## Volume per atom and formation energy of crystals of two elements

Calculations with MACE-MPA-0 in MACE provide the volume per atom and formation energy of the 12 crystals of two elements compiled below. Unlike the other quantities, the mean atomic mass is obtained from the formula rather than from the calculations.

```
crystal	structure	volume per atom (Å³)	mean atomic mass (u)	formation energy (eV/atom)
Ni6Pt	C2/m	11.72	78.2	-0.013
Si3Sn	R3m	23.97	50.7	0.121
HfNi2	cubic Laves	13.89	98.6	-0.477
Ta6Cr7	R-3m	14.81	111.5	-0.072
TiH2	fluorite	7.09	16.6	-0.574
AlAg3	Fm-3m	17.11	87.6	-0.040
AlN	rock salt	8.28	20.5	-1.290
Mn3N2	I4/mmm	9.45	38.6	-0.283
VCo3	Cu3Au type	11.00	56.9	-0.167
Ni2Cu5	C2/m	11.65	62.2	0.010
In3Ag	P4/mmm	24.33	113.1	0.000
Re3Mo	P6_3/mmc	15.44	163.6	0.115
```

A higher formation energy generally goes with a larger volume per atom in this set. Ni2Cu5 and Ta6Cr7 run counter to this trend. The formation energy is 0.010 eV/atom for Ni2Cu5 and −0.072 eV/atom for Ta6Cr7, whereas the volume per atom is 11.65 Å³ and 14.81 Å³, so that the volume per atom of Ni2Cu5 is smaller despite its higher formation energy. The formation energy of Si3Sn, 0.121 eV/atom, is the highest formation energy in the set. At the other end lies AlN, with −1.290 eV/atom.